Calculations with PBEsol in CP2K 2026.2 were carried out for 7 crystals of space group I4_1/amd. The table gives the resulting volume per atom and band gap.

```
crystal  volume per atom (Å³)  band gap (eV)
CaTi2S4                 19.05           0.00
NbBS4                   17.12           0.44
Ti2N                    12.39           0.00
LuPO4                   11.49           5.83
LaGe2                   24.25           0.00
SrGa2                   24.76           0.00
SrSi2                   22.16           0.00
```

Of the crystals in the table, SrGa2 has the largest volume per atom (24.76 Å³) and LuPO4 the smallest (11.49 Å³). Crystals with a larger band gap tend to have a smaller volume per atom. NbBS4 and Ti2N run against this tendency. NbBS4 has the larger band gap of the two (0.44 eV against 0.00 eV), yet its volume per atom is larger (17.12 Å³ against 12.39 Å³).